# Crystals of two elements and their mean nearest-neighbour distance, formation energy and density

For 10 crystals of two elements, the mean nearest-neighbour distance, formation energy and density were calculated with MACE-MPA-0, using MACE. The results are given in the following table. The column for the mean atomic mass was determined by the formula of each compound, not by the calculations.

\begin{tabular}{lrrrrr}
\hline
crystal & structure & mean nearest-neighbour distance (Å) & formation energy (eV/atom) & mean atomic mass (u) & density (g/cm³) \\
\hline
CaSn & Cmcm & 3.114 & -0.6637 & 79.39 & 4.30 \\
CuSn4 & Ccce & 2.790 & 0.0253 & 107.68 & 7.25 \\
RuMo4 & I4/mmm & 2.712 & 0.2095 & 96.97 & 10.28 \\
Rh5Re3 & Pmm2 & 2.683 & -0.0990 & 134.15 & 15.56 \\
TaCr2 & cubic Laves & 2.593 & -0.1297 & 94.98 & 11.35 \\
Sr3P4 & Fdd2 & 2.592 & -0.9411 & 55.25 & 3.51 \\
CoMo & P4/mmm & 2.538 & 0.1352 & 77.44 & 9.63 \\
Os2Ge3 & P-4c2 & 2.438 & -0.0693 & 119.67 & 12.64 \\
V3Ni & Pm-3n & 2.395 & -0.1456 & 52.88 & 6.98 \\
Sn3O4 & P4\_2/mbc & 2.116 & -1.6001 & 60.02 & 5.76 \\
\hline
\end{tabular}

Of the crystals in the table, Rh5Re3 had the highest density, at 15.56 g/cm³, and Sr3P4 the lowest, at 3.51 g/cm³. The mean atomic mass and the density tended to rise together: where the mean atomic mass was higher, the density was usually higher as well. An exception to this tendency was CaSn: its mean atomic mass was higher than that of V3Ni (79.39 u against 52.88 u), yet its density was lower (4.30 g/cm³ against 6.98 g/cm³). Although its atoms were heavier, CaSn was the less dense of the two because they took up more room, with a volume per atom of 30.7 Å³ against 12.6 Å³ for V3Ni. Averaged over the 3 crystals that contain tin, the density was 5.77 g/cm³, compared with 9.99 g/cm³ for the remaining crystals.